Crystals of space group P-31m that contain oxygen and their computed elastic constant C33, mean nearest-neighbour distance and lattice parameter c

Here we have 8 crystals of space group P-31m that contain oxygen. Their elastic constant C33, mean nearest-neighbour distance and lattice parameter c were computed with r2SCAN, using VASP.

```
crystal  C33 (GPa)  mean nearest-neighbour distance (Å)  c (Å)
CdAs2O6        177                                1.890  4.913
CaAs2O6        161                                1.898  5.108
SrPt2O6         96                                2.039  5.300
SrPd2O6        100                                2.022  5.385
PbSb2O6        108                                2.062  5.406
SrAs2O6        160                                1.916  5.465
SrNi2O6        141                                1.906  5.510
PbAs2O6        159                                1.921  5.524
```

The elastic constant C33 and the mean nearest-neighbour distance tend to move in opposite directions: where the elastic constant C33 is higher, the mean nearest-neighbour distance is mostly smaller. The tendency does not hold for PbSb2O6 and SrPt2O6. The elastic constant C33 is 108 GPa for PbSb2O6 and 96 GPa for SrPt2O6, while the mean nearest-neighbour distance is 2.062 Å and 2.039 Å respectively, so the mean nearest-neighbour distance of PbSb2O6 is larger.

Among the crystals that contain arsenic, 4 in number, the mean elastic constant C33 is 164 GPa. For the other crystals it is 111 GPa. The elastic constant C33 runs from 96 GPa for SrPt2O6 up to 177 GPa for CdAs2O6. Look at SrNi2O6 141 GPa, SrPd2O6 100 GPa, SrPt2O6 96 GPa: a single element moves down its group, and the elastic constant C33 goes down every time.